### Elastic constant C33 and bulk modulus for a set of crystals that contain cobalt

The table lists elastic constant C33 and bulk modulus for 19 crystals that contain cobalt. All values were calculated with MACE-MPA-0 in MACE.

```
crystal,structure,C33 (GPa),bulk modulus (GPa)
Cr3Co3Bi2,P-6m2,179.84,52
CoCu2Ag3Sn6,P-3m1,89.55,63
Co4Ag5Sn3,P3m1,109.02,97
Zr4CoCu,I422,151.79,112
MnCoPd,P3m1,280.62,126
Zr4CoAu,I422,189.56,127
FeCo2Pd2,I4/mmm,173.23,153
ErCo4Si,P-6m2,263.28,159
Co2NiRuSi8,P4/mmm,205.77,177
MnCo4Ni3,P-4m2,273.47,178
Co3Pd2,R-3m,365.11,181
AlCoCuRu,P4mm,230.12,183
Al3CoNiIr,P3m1,365.74,194
TiCo4Ge,P-6m2,355.60,199
CrFe2Co2Ni7,P-4m2,301.44,204
Fe4Co3Rh,P4/mmm,292.75,212
ZnCo3PdPt3,P4mm,277.10,213
Co3NiRu3,R3m,396.34,230
CoRu2W,P-6m2,525.07,300
```

- CoRu2W has the highest bulk modulus in the table, at 300 GPa. Cr3Co3Bi2 has the lowest, at 52 GPa.
- A higher bulk modulus mostly goes with a higher elastic constant C33 here.
- Against this trend, the elastic constant C33 of ZnCo3PdPt3 (277.10 GPa) is lower than that of Co3Pd2 (365.11 GPa), even though the bulk modulus of ZnCo3PdPt3 (213 GPa) is higher than that of Co3Pd2 (181 GPa).